Calculations with SevenNet at the SevenNet-0 level supply the volume per atom and density of the 16 crystals that contain nitrogen assembled in the table. Unlike the other entries, the mean atomic mass is taken from the formula rather than from the calculations.

| crystal | structure | volume per atom (Å³) | density (g/cm³) | mean atomic mass (u) |
|---|---|---|---|---|
| ZrTiN2 | C2 | 11.05 | 6.280 | 41.78 |
| VN | rock salt | 8.78 | 6.141 | 32.47 |
| HfTa5N6 | C2/m | 11.02 | 14.661 | 97.27 |
| InAlN2 | R-3m | 10.76 | 6.549 | 42.45 |
| ZnSiN2 | Pna2_1 | 10.59 | 4.762 | 30.37 |
| Ca2BrN | R-3m | 20.76 | 3.480 | 43.52 |
| Al3BN4 | P3m1 | 9.51 | 3.224 | 18.47 |
| YSc2AlInN5 | C2/m | 11.89 | 5.454 | 39.07 |
| MgSnN2 | P-6m2 | 13.50 | 5.260 | 42.76 |
| TiN | WC type | 9.93 | 5.173 | 30.94 |
| HfV3N4 | Cmmm | 9.46 | 8.503 | 48.42 |
| Ga3InN4 | Amm2 | 12.77 | 6.178 | 47.50 |
| ZnGeN2 | Pna2_1 | 11.74 | 5.870 | 41.51 |
| La2PN | P4/nmm | 23.81 | 5.629 | 80.70 |
| Nb2CN | Fd-3m | 11.34 | 7.753 | 52.96 |
| Sc2InBN4 | Cmmm | 10.70 | 5.268 | 33.95 |

At one end of the range of densities stands HfTa5N6 with 14.661 g/cm³, at the other Al3BN4 with 3.224 g/cm³. Taken together, the entries show the mean atomic mass growing with the density in most cases, so that a higher density mostly goes with a higher mean atomic mass. A counterexample is provided by VN, whose density is higher than that of Ca2BrN (6.141 g/cm³ against 3.480 g/cm³) while its mean atomic mass is lower (32.47 u against 43.52 u). The atoms of Ca2BrN are heavier on average than those of VN, yet Ca2BrN is the less dense crystal. The explanation lies in the volume per atom, which is 20.76 Å³ for Ca2BrN and only 8.78 Å³ for VN.